## Data brief: energy above the bulk, mean nearest-neighbour distance and minimum direct gap of single layers that contain selenium

This brief covers 7 single layers that contain selenium. Their energy above the bulk, mean nearest-neighbour distance and minimum direct gap were calculated with r2SCAN+D4, run in the unnamed code.

| crystal | energy above the bulk (J/m²) | mean nearest-neighbour distance (Å) | minimum direct gap (eV) |
|---|---|---|---|
| InSe | 0.314 | 2.645 | 2.412 |
| Bi4SeS5 | 0.235 | 2.778 | 1.683 |
| GaSe | 0.231 | 2.444 | 2.660 |
| Ga3InSe4 | 0.225 | 2.474 | 2.365 |
| In2SeS | 0.212 | 2.584 | 2.192 |
| In2TeSe | 0.201 | 2.742 | 1.595 |
| In6Te2Se3S | 0.195 | 2.643 | 2.022 |

Where the minimum direct gap is larger, the mean nearest-neighbour distance is mostly smaller. InSe and In2SeS run against this: InSe has the larger minimum direct gap (2.412 eV against 2.192 eV), yet its mean nearest-neighbour distance is larger, 2.645 Å against 2.584 Å.